For 10 crystals of two elements, the volume per atom and density were calculated with PBE. The calculations were done in the unnamed plane-wave code. The table shows the results. Do not count the mean atomic mass among the results. You can work it out from the formula.

| crystal | structure | volume per atom (Å³) | mean atomic mass (u) | density (g/cm³) |
|---|---|---|---|---|
| GaAs | Cmcm | 21.0 | 72.32 | 5.7 |
| Ta2W3 | I4/mmm | 16.8 | 182.68 | 18.0 |
| SnO2 | P4/mmm | 12.1 | 50.24 | 6.9 |
| Nb3N | Cmmm | 17.2 | 73.18 | 7.1 |
| Al7Sn | Fm-3m | 18.1 | 38.45 | 3.5 |
| RbMg | P6/mmm | 68.9 | 54.89 | 1.3 |
| Y2N | Pn-3m | 24.2 | 63.94 | 4.4 |
| MoS2 | I4_1/amd | 17.5 | 53.36 | 5.1 |
| Ag2O | Pn-3m | 18.6 | 77.25 | 6.9 |
| ZrS2 | P6/mmm | 23.0 | 51.78 | 3.7 |

In this set, RbMg has the largest volume per atom: 68.9 Å³. SnO2 lies at the other end, with 12.1 Å³. Now compare density and volume per atom. Crystals with a higher density mostly have a smaller volume per atom. This is a tendency, not a strict rule. Not every pair follows the trend. For GaAs the density is 5.7 g/cm³ and the volume per atom is 21.0 Å³. For Al7Sn they are 3.5 g/cm³ and 18.1 Å³. So GaAs has the higher density, but its volume per atom is larger. The volume per atom of GaAs is larger than that of Al7Sn. Still, GaAs is denser. This is fully explained by mass. The mean atomic mass is 72.32 u for GaAs and 38.45 u for Al7Sn.